This exercise uses 7 crystals that contain sodium. Their maximum atomic spin moment and bulk modulus come from calculations with PBE in the unnamed plane-wave code. Note the mean atomic mass column. It is taken from the formula, not from the calculations.

| crystal | structure | mean atomic mass (u) | max. spin moment of an atom (μB) | bulk modulus (GPa) |
|---|---|---|---|---|
| NaMnO2 | C2/m | 27.48 | 3.1 | 82.2 |
| Na2MnFeF6 | C2/m | 27.08 | 4.2 | 53.8 |
| NaLi5MnCl8 | Immm | 26.42 | 4.4 | 25.8 |
| Ba2NaRuO6 | Fm-3m | 49.47 | 0.3 | 81.5 |
| Cs2NaMoF6 | Fm-3m | 49.87 | 1.7 | 33.6 |
| Na2Li4MnCl8 | I4/mmm | 27.49 | 4.4 | 24.1 |
| Na2FeCoF6 | C2/m | 27.47 | 3.5 | 56.9 |

Of all the crystals, NaMnO2 has the highest bulk modulus. It is 82.2 GPa. At the other end stands Na2Li4MnCl8, with 24.1 GPa. There is a trend. A larger maximum atomic spin moment tends to go with a lower bulk modulus. The trend has exceptions. One is Na2FeCoF6. Its maximum atomic spin moment is 3.5 μB, above the 1.7 μB of Cs2NaMoF6. But its bulk modulus, 56.9 GPa, is higher than the 33.6 GPa of Cs2NaMoF6.